## Crystals that contain zinc: band gap and density

This table contains calculated values of band gap and density for 12 crystals that contain zinc. The calculations used PBE+D3 and were carried out in SIESTA 5.4.2. The column for mean atomic mass is derived from the composition alone.

| crystal | mean atomic mass (u) | band gap (eV) | density (g/cm³) |
|---|---|---|---|
| ZnS (P6_3mc) | 48.72 | 2.403 | 4.071 |
| Mg3ZnTe4 (P-43m) | 81.09 | 2.039 | 4.131 |
| MgZnO2 (Pm) | 30.42 | 1.862 | 4.149 |
| MgZnF4 (I4_1/amd) | 27.61 | 4.630 | 4.368 |
| LiZnN (half-Heusler) | 28.78 | 0.716 | 4.954 |
| MgZn3Te4 (P-43m) | 91.36 | 1.464 | 5.002 |
| Zn3HgS4 (Pm) | 65.62 | 1.314 | 5.126 |
| ZnSe (zinc blende) | 72.18 | 1.383 | 5.131 |
| MgZnCd2Te4 (P222_1) | 103.11 | 1.290 | 5.170 |
| MgZnO2 (P4/mmm) | 30.42 | 1.649 | 5.201 |
| ZnCdSe2 (P3m1) | 83.93 | 0.940 | 5.488 |
| ZnHg2Te3 (Imm2) | 141.56 | 0.000 | 7.085 |

Of all entries, MgZnF4 has the largest band gap, 4.630 eV, and ZnHg2Te3 the smallest, 0.000 eV. On the whole, density decreases as band gap increases. Entries with a larger band gap mostly show a lower density.

Compare MgZnO2 (P4/mmm) (band gap 1.649 eV, density 5.201 g/cm³) with LiZnN (band gap 0.716 eV, density 4.954 g/cm³). Here the crystal with the larger band gap has the higher density. Averaged over the 6 crystals that contain magnesium, the band gap is 2.156 eV. Averaged over the rest, it is 1.126 eV.